# Crystals of three elements: bulk modulus and elastic constant C11

The table below lists the calculated bulk modulus and elastic constant C11 of 15 crystals of three elements, obtained with SevenNet-0 in SevenNet 0.13.0.

| crystal | bulk modulus (GPa) | C11 (GPa) |
|---|---|---|
| Ti2InN3 (P-3m1) | 258.68 | 370.85 |
| Ta2VN3 (P-6) | 270.45 | 297.54 |
| YAgF4 (R-3m) | 64.93 | 124.73 |
| TaSiC2 (P-4m2) | 153.91 | 266.24 |
| Ta3WMo2 (P4/mmm) | 238.59 | 300.12 |
| CdGeSe2 (P4/mmm) | 58.18 | 98.25 |
| CaMgGe (half-Heusler) | 40.91 | 81.97 |
| TaZnO3 (cubic perovskite) | 193.07 | 339.05 |
| InAg2Au (P4/mmm) | 90.30 | 106.75 |
| ThCs2F6 (P-62m) | 40.24 | 64.03 |
| HfVN2 (P4/mmm) | 286.78 | 346.57 |
| PdCu3N (Pm-3m) | 140.18 | 204.46 |
| MgIn2O4 (spinel) | 127.30 | 177.47 |
| Ta6CN2 (P312) | 280.74 | 382.98 |
| Hg4Se3S (P-43m) | 43.15 | 50.87 |

Next, set bulk modulus against elastic constant C11. On the whole, the crystals with a higher bulk modulus are those with a higher elastic constant C11. Compare Ta2VN3 with TaZnO3. With 270.45 GPa against 193.07 GPa, Ta2VN3 has the higher bulk modulus, and still its elastic constant C11 is lower: 297.54 GPa against 339.05 GPa.

The 5 crystals that contain nitrogen have a mean elastic constant C11 of 320.48 GPa. The others average 160.95 GPa. At the top of the range stands Ta6CN2, with an elastic constant C11 of 382.98 GPa. At the bottom stands Hg4Se3S, with 50.87 GPa.